The table covers 9 point defects in crystals that contain oxygen. For each one it lists the distance to the site's neighbours and change in volume per atom, as calculated in UPET 0.3.1 with PET-OMat-S+D3(BJ).

| crystal | crystal structure | defect | mean distance to neighbours (Å) | change in volume (%) |
|---|---|---|---|---|
| In2Ge2O7 | Fd-3m | Sb-doped, cell of 44 atoms | 1.9917 | 2.1 |
| CaLa2RuO6 | R-3 | Ga-doped, cell of 40 atoms | 2.0188 | 0.0 |
| In2Si2O7 | C2/m | 4.76% N | 1.6701 | 0.4 |
| HgO | Pnma | 12.5% Bi | 2.2808 | −3.9 |
| BaSrO2 | P-6m2 | N-doped, cell of 36 atoms | 2.7029 | 0.6 |
| Zn3CdO4 | P3m1 | 6.25% N | 1.9568 | 0.0 |
| MgTa2O6 | P4_2/mnm | 25% Zr | 2.0944 | 2.6 |
| SrHfO3 | Pnma | 25% Ta | 2.0326 | −0.8 |
| SiO2 | C2/c | Se-doped, cell of 24 atoms | 2.1939 | 5.6 |

The distance to the site's neighbours and the change in volume per atom of these crystals do not follow each other in any clear way. If we sort the table by distance to the site's neighbours, N-doped BaSrO2 comes out on top with 2.7029 Å and In2Si2O7 with 4.76% N at the bottom with 1.6701 Å.